We computed the minimum direct gaps of 8 crystals of space group P2/m at the HSE06 level in VASP, and the table gathers the values. The crystal structures had been relaxed with PBEsol before these calculations. The mean atomic mass is not produced by the calculations but is fixed by the formula.

```
crystal,mean atomic mass (u),minimum direct gap (eV)
YSc5N6,33.1,0.89
BaCaMg4Bi4,111.1,0.97
CaScBiTe2Se2,101.0,1.58
Y5InN6,53.6,1.64
Mg4GaCuO6,27.2,2.31
TiGe3O8,32.8,3.10
Ti3GeO8,28.7,3.19
Mg4ZrSnO8,31.1,5.24
```

Looking at the minimum direct gap, the largest value belongs to Mg4ZrSnO8 (5.24 eV) and the smallest to YSc5N6 (0.89 eV). Crystals with a larger minimum direct gap mostly show a lower mean atomic mass, although not every pair need follow this. One departure concerns CaScBiTe2Se2 and YSc5N6. With 1.58 eV, CaScBiTe2Se2 has a larger minimum direct gap than YSc5N6 with 0.89 eV, but its mean atomic mass is higher: 101.0 u compared with 33.1 u. The 4 crystals that contain oxygen have a mean minimum direct gap of 3.46 eV, compared with 1.27 eV for the rest.